For 15 sheets that contain selenium, the ionisation energy and minimum direct gap were calculated with r2SCAN+rVV10. The calculations were run in VASP 6.6.1, and the results are collected in the table. The calculations were done on structures that had previously been relaxed with PBE+D3(BJ).

| crystal | form | ionisation energy (eV) | minimum direct gap (eV) |
|---|---|---|---|
| WSe2 | 4 layers | 5.0 | 1.705 |
| WMoSe4 | 3 layers | 5.1 | 1.346 |
| As2Se3 | 3 layers | 5.2 | 0.535 |
| Sb2TeSe2 | 2 layers | 5.2 | 0.609 |
| Hf2TeSe3 | single layer | 5.3 | 0.240 |
| Pt2SnSe6 | 2 layers | 5.4 | 0.941 |
| PtSe2 | parallel, Se over Pt | 5.4 | 1.273 |
| MoSe2 | parallel, Se over Se | 5.5 | 1.645 |
| HfSe2 | 5 layers | 5.8 | 1.705 |
| ZrHfSe4 | 2 layers | 5.8 | 0.617 |
| ZrSe2 | 5 layers | 5.8 | 1.314 |
| Bi2Se2S | parallel, Se over Se | 6.0 | 1.048 |
| GaSe | single layer | 6.2 | 2.593 |
| SnSe2 | 4 layers | 6.2 | 1.148 |
| Ta2Se5 | single layer | 6.4 | 1.048 |

The largest minimum direct gap in the table is found for GaSe (2.593 eV), the smallest for Hf2TeSe3 (0.240 eV). In this table, minimum direct gap and ionisation energy do not appear to be related in any clear way.